## Calculated mean nearest-neighbour distance and density for crystals that contain sulfur

This table covers mean nearest-neighbour distance and density for 17 crystals that contain sulfur. The numbers come from calculations. They were run in VASP with BEEF-vdW. The mean atomic mass comes straight from the chemical formula. It is not part of the calculations.

| crystal | mean nearest-neighbour distance (Å) | mean atomic mass (u) | density (g/cm³) |
|---|---|---|---|
| VS2 (rutile) | 2.31 | 38.4 | 3.603 |
| VGeS4 (I4_1md) | 2.30 | 42.0 | 3.541 |
| ScCuS2 (I-42d) | 2.39 | 43.2 | 3.309 |
| Zn6SeS5 (C2/m) | 2.53 | 52.6 | 5.000 |
| BaSrCu2S2F2 (P4mm) | 2.50 | 56.8 | 5.032 |
| CuInS2 (I-42d) | 2.40 | 60.6 | 4.513 |
| MgCd5S6 (Cm) | 2.53 | 64.9 | 4.146 |
| ZnCu2SnSe2S2 (Fmm2) | 2.40 | 66.7 | 4.884 |
| ZnCu2PbSe2S2 (Fmm2) | 2.42 | 77.7 | 5.468 |
| Cu2HgSiTeSeS2 (Cm) | 2.34 | 78.3 | 5.529 |
| GaAuS2 (I-42d) | 2.39 | 82.7 | 6.155 |
| Ga2CuAgTe2SeS (P1) | 2.47 | 84.6 | 5.274 |
| PbS2 (I4/mcm) | 2.44 | 90.4 | 6.063 |
| TlAgS2 (I-42d) | 2.60 | 94.1 | 5.722 |
| PbSeS (Ima2) | 2.54 | 106.1 | 6.598 |
| PtS (rock salt) | 2.54 | 113.6 | 11.492 |
| Pb2Se3S (Fmm2) | 2.62 | 113.9 | 6.837 |

A higher mean atomic mass mostly goes with a larger mean nearest-neighbour distance. The link is not strict. An exception is GaAuS2 compared with Zn6SeS5. Its mean atomic mass is higher: 82.7 u versus 52.6 u. Its mean nearest-neighbour distance is smaller: 2.39 Å versus 2.53 Å. The top value of the mean nearest-neighbour distance belongs to Pb2Se3S: 2.62 Å. The bottom value belongs to VGeS4: 2.30 Å.